A table of films with (110) faces with their surface energy, mean nearest-neighbour distance, electron affinity and ionisation energy

The following table gives the calculated surface energy, mean nearest-neighbour distance, electron affinity and ionisation energy for each of 9 films with (110) faces. All values were obtained with r2SCAN in VASP.

\begin{tabular}{lrrrrrr}
\hline
crystal & crystal structure & film & surface energy (J/m²) & mean nearest-neighbour distance (Å) & electron affinity (eV) & ionisation energy (eV) \\
\hline
CuSi2N3(110) & Cmc2\_1 & 4.7 Å & 1.7 & 1.7136 & 2.457 & 5.5 \\
Al2InN3(110) & Cmc2\_1 & 14.7 Å & 2.1 & 1.9076 & 3.435 & 5.5 \\
TaNO(110) & P2\_1/c & 7.0 Å & 1.8 & 1.9710 & 3.458 & 5.6 \\
BAs(110) & zinc blende & 16.9 Å & 1.6 & 2.0527 & 4.718 & 5.3 \\
MgO(110) & rock salt & 19.3 Å & 2.5 & 2.0644 & 2.088 & 4.8 \\
AlAs(110) & zinc blende & 4.1 Å & 0.7 & 2.3830 & 3.595 & 6.0 \\
Li2Se(110) & antifluorite & 17.0 Å & 0.5 & 2.5561 & 1.857 & 5.5 \\
Mg2SeS(110) & P4/mmm & 8.0 Å & 0.4 & 2.5990 & 2.787 & 5.7 \\
CaBrCl(110) & P2/m & 14.2 Å & 0.3 & 2.7538 & 2.061 & 7.2 \\
\hline
\end{tabular}

The surface energy is highest for MgO(110), which reaches 2.5 J/m², and lowest for CaBrCl(110), which has 0.3 J/m². The mean nearest-neighbour distance and the surface energy tend to move in opposite directions: where the mean nearest-neighbour distance is larger, the surface energy is mostly lower. Consider, as a counterexample, MgO(110) and CuSi2N3(110). The mean nearest-neighbour distance is 2.0644 Å for MgO(110) and 1.7136 Å for CuSi2N3(110), whereas the surface energy is 2.5 J/m² and 1.7 J/m², so the surface energy of MgO(110) is higher despite its larger mean nearest-neighbour distance. A comparison of BAs(110) and MgO(110) is instructive. Their mean nearest-neighbour distances nearly coincide, at 2.0527 Å and 2.0644 Å, while their surface energies are 1.6 J/m² and 2.5 J/m². For the 3 crystals that contain nitrogen, the mean surface energy amounts to 1.9 J/m², compared with 1.0 J/m² for the remainder of the table.